Here are 12 crystals that contain gallium, with their mean nearest-neighbour distance and band gap as calculated with PBE+D4 using CP2K 2026.2. Of all the numbers in the table, only the mean atomic mass is fixed by the formula instead of calculated. Whether all of these crystals can be made is a question such calculations do not answer, and a few exist only on paper.

```
crystal         structure  mean nearest-neighbour distance (Å)  mean atomic mass (u)  band gap (eV)
GaB2SbN2               Cm                                1.687                 40.19            0.3
Li3AlGa2O6           P31m                                1.805                 23.60            1.0
Al2Ga2AsN3           P3m1                                1.999                 38.79            0.0
Ga2PN               P-4m2                                2.108                 46.11            0.0
Ga2AsN              P-4m2                                2.145                 57.09            0.0
NaGaCuS3             Imm2                                2.377                 42.07            0.0
Al2GaInAsP3          Pmm2                                2.393                 50.79            1.4
Ga2TeSe             P-3m1                                2.516                 86.50            0.3
Al3GaSb3P            Amm2                                2.519                 68.37            0.2
GaSb          zinc blende                                2.657                 95.74            0.0
AlGa3Sb4            P-43m                                2.659                 90.40            0.3
Ga2In4Sb3As3         Amm2                                2.763                 99.06            0.0
```

Looking at mean nearest-neighbour distance alone, Ga2In4Sb3As3 leads with 2.763 Å, and GaB2SbN2 trails with 1.687 Å. As a rule, mean atomic mass and mean nearest-neighbour distance rise together in this table. The tendency has exceptions, among them GaB2SbN2 and Li3AlGa2O6. Although the mean atomic mass of GaB2SbN2 is higher, at 40.19 u against 23.60 u, its mean nearest-neighbour distance is smaller: 1.687 Å against 1.805 Å.